We begin with a table of 11 crystals that contain oxygen. It shows the Poisson's ratio, transverse speed of sound and minimum optical phonon frequency of each crystal, calculated in LAMMPS with rigid-ion Morse.

| crystal | Poisson's ratio | transverse speed of sound (km/s) | min. optical phonon at Γ (cm⁻¹) |
|---|---|---|---|
| CaMgTi2O6 (Imm2) | 0.28 | 5.0 | 81.7 |
| Mg4ZnO5 (Immm) | 0.25 | 4.9 | 158.7 |
| SiGe2SnO8 (Immm) | 0.27 | 4.9 | -165.3 |
| Mg3ZnO4 (P4/mmm) | 0.25 | 4.8 | 145.6 |
| Cr3FeO6 (R3) | 0.29 | 4.7 | 229.1 |
| GeSnO4 (Cmmm) | 0.27 | 4.5 | 166.4 |
| Zr3GeO8 (Pmmm) | 0.32 | 4.5 | -28.4 |
| BaCaSn2O6 (Fm-3m) | 0.25 | 3.9 | -127.2 |
| ZrGeO4 (P2/c) | 0.37 | 3.4 | 95.8 |
| ZnSnO3 (R32) | 0.30 | 3.3 | 113.9 |
| CaZnSn2O6 (R3) | 0.30 | 3.2 | 122.6 |

Of the crystals in the table, Cr3FeO6 has the highest minimum optical phonon frequency, 229.1 cm⁻¹, and SiGe2SnO8 has the lowest, -165.3 cm⁻¹. For the crystals listed, minimum optical phonon frequency and Poisson's ratio appear to be unrelated.

Beginners should take care when reading the phonon frequencies in this table. A negative entry does not describe an ordinary vibration but stands for an imaginary frequency, which means that the structure is not stable in the form given. Whether all of these crystals can be made is a question that calculations of this kind do not answer. Some of them exist only on paper.